## Calculated volume per atom and maximum atomic spin moment of crystals of space group Imma

Below are 10 crystals of space group Imma. Their volume per atom and maximum atomic spin moment come from PBE+U calculations run in VASP. The mean atomic mass needs no calculation of the crystal. It is fixed by the chemical formula.

| crystal | volume per atom (Å³) | mean atomic mass (u) | max. spin moment of an atom (μB) |
|---|---|---|---|
| GdRh2IrGe2 | 17.32 | 116.8 | 6.9 |
| V2Pb2O7 | 12.87 | 57.1 | 0.0 |
| CsMn2F5 | 18.64 | 42.2 | 4.7 |
| FeNiAg2F7 | 13.83 | 42.1 | 4.4 |
| RbCoCuF5 | 15.58 | 37.9 | 2.8 |
| Ga2NiO4 | 10.48 | 37.4 | 1.8 |
| CrAlCdO4 | 11.41 | 36.5 | 3.0 |
| MgMnPdO4 | 11.63 | 35.7 | 4.5 |
| KMnGaF6 | 16.35 | 30.9 | 4.7 |
| K2Mn2F7 | 15.84 | 29.2 | 4.6 |

The volume per atom is largest for CsMn2F5 (18.64 Å³) and smallest for Ga2NiO4 (10.48 Å³). The volume per atom and the maximum atomic spin moment tend to go together. A larger volume per atom usually comes with a larger maximum atomic spin moment. One case against the tendency: RbCoCuF5 has a volume per atom of 15.58 Å³ and MgMnPdO4 one of 11.63 Å³, but the maximum atomic spin moment of RbCoCuF5 (2.8 μB) is smaller than that of MgMnPdO4 (4.5 μB). V2Pb2O7 and CrAlCdO4 also go against the trend. V2Pb2O7 has the larger volume per atom (12.87 Å³ against 11.41 Å³), yet its maximum atomic spin moment is smaller (0.0 μB against 3.0 μB). Split by whether they contain oxygen, the crystals give mean volumes per atom of 11.60 Å³ (the 4 that do) and 16.26 Å³ (the rest).